The table lists the density and maximum zone-centre phonon frequency without LO shift of 16 crystals of space group I-4m2. All values were calculated with MACE-MPA-0 in MACE 0.3.16.

```
crystal      density (g/cm³)  max. phonon at Γ, no LO shift (cm⁻¹)
ScInGeSe4                5.3                                 232.7
Al2InAs3                 4.3                                 332.7
AlIn2AsP2                4.3                                 378.2
SrMnCoAs2                6.2                                 250.4
ZrNiPtSi2                9.0                                 470.6
HfVO4                    6.3                                 586.0
MgHg4S5                  6.2                                 307.7
Ti3NiPt2Ge3              8.7                                 249.6
SrNiAgAs2                6.6                                 184.2
Ga5AsP2N2                4.9                                 378.9
TiSnSe4                  4.6                                 206.5
ZrSi2Ge3                 4.3                                 307.6
Sc2InBN4                 5.0                                 846.5
Mg2CrMoO8                3.6                                 932.5
Si2Pb                    5.4                                 373.3
Mg3Se2S                  2.8                                 319.7
```

Knowing the maximum zone-centre phonon frequency without LO shift of a crystal here says little about its density. The density averages 8.1 g/cm³ over the 3 crystals that contain nickel. Over the rest it averages 4.9 g/cm³.